**Crystals with the cubic perovskite structure: minimum direct gaps**

For 9 crystals with the cubic perovskite structure, the minimum direct gaps were calculated with HSE06. The calculations were run in VASP, and the results are collected in the table below. Structural relaxation preceded these calculations and was done with PBE. The mean atomic mass requires no calculation of the crystal. It is fixed by the composition.

```
crystal  minimum direct gap (eV)  mean atomic mass (u)
RbCdF3                       6.6                  51.0
YAlO3                        5.0                  32.8
LaScO3                       4.2                  46.4
CsPbF3                       4.0                  79.4
NaNbO3                       3.5                  32.8
HfPbO3                       3.5                  86.7
CsPbCl3                      2.9                  89.3
TlPbI3                       2.0                 158.5
CsPbI3                       2.0                 144.2
```

- Averaged over the 5 crystals that contain lead, the minimum direct gap is 2.9 eV. The remaining crystals average 4.8 eV.
- In general, the mean atomic mass falls as the minimum direct gap rises, though not in every case.
- The tendency does not hold for RbCdF3 and NaNbO3. Of the two, RbCdF3 has the larger minimum direct gap, at 6.6 eV compared with 3.5 eV. Its mean atomic mass, however, is higher: 51.0 u compared with 32.8 u.